Calculated densities of states near the Fermi level for crystals of three elements

I calculated the densities of states near the Fermi level of 13 crystals of three elements with LDA. The program used was VASP 6.6.1. The results are collected in the table. The structures used here come from an earlier relaxation with r2SCAN. The mean atomic mass column was not calculated. It comes from the formula of each crystal.

```
crystal           DOS within 0.2 eV of the Fermi level (states/eV per atom)  mean atomic mass (u)
HfTi5Ge4 (P4/m)                                                        0.87                    71
AgBiO3 (R-3)                                                           0.71                    73
TaAlCu (Imma)                                                          0.53                    90
ZrBeB (P-6m2)                                                          0.39                    37
ZrGa5Co (P4/mmm)                                                       0.39                    71
AgPtBi2 (P-3m1)                                                        0.36                   180
Zr4TiN5 (R-3m)                                                         0.36                    48
BaPtSi3 (I4mm)                                                         0.34                    83
TiAlN2 (R-3m)                                                          0.34                    26
BaPt4Si4 (I4/m)                                                        0.28                   114
Zr2TaC3 (P-3m1)                                                        0.26                    67
Au4NCl (I-4m2)                                                         0.24                   140
Mo2Si3Ge (Amm2)                                                        0.10                    58
```

The density of states near the Fermi level ranges from 0.10 states/eV per atom for Mo2Si3Ge to 0.87 states/eV per atom for HfTi5Ge4. Knowing the mean atomic mass of a crystal in this table does not help much to guess its density of states near the Fermi level. The mean density of states near the Fermi level differs between two groups. It is 0.24 states/eV per atom for the 3 crystals that contain silicon. It is 0.45 states/eV per atom for the others.